The rows hold 18 crystals of space group P-6m2. Their formation energy and net spin moment per atom are calculated values, obtained with PBE in GPAW 26.7.0. The mean atomic mass is not a calculated result. It follows from the formula.

```
crystal	formation energy (eV/atom)	mean atomic mass (u)	net moment per atom (μB)
Fe2CoNi	0.057	57.33	1.819
Co2Rh	0.050	73.59	1.350
Mn6InSn	0.205	70.39	1.316
Mn6AlSn	0.069	59.42	1.309
FeNi2	-0.001	57.74	1.282
Mn6GaSn	0.099	64.76	1.241
Mn4AsP3	-0.401	48.45	1.075
Co4PtGe	0.037	83.91	0.960
BaCaMn2O6	-2.130	38.33	0.600
MnMoCS	-0.147	48.74	0.565
CoCuAg2	0.285	84.55	0.438
MgVHg6	0.131	159.85	0.387
Ru4SiPb	0.386	106.59	0.243
BaSrV2S6	-1.328	51.92	0.151
TiNi6SiGe5	-0.373	60.87	0.054
Al2CuHgO4	-1.920	47.76	0.036
NiCu5	0.014	62.74	0.024
Mn2BiI	0.238	111.44	0.000
```

Fe2CoNi has the largest net spin moment per atom in the table, 1.819 μB. Mn2BiI has the smallest net spin moment per atom, 0.000 μB. The mean atomic mass does not follow the net spin moment per atom in any clear way. Going down a group gives Mn6AlSn 1.309 μB, Mn6GaSn 1.241 μB, Mn6InSn 1.316 μB. The net spin moment per atom does not keep to one direction.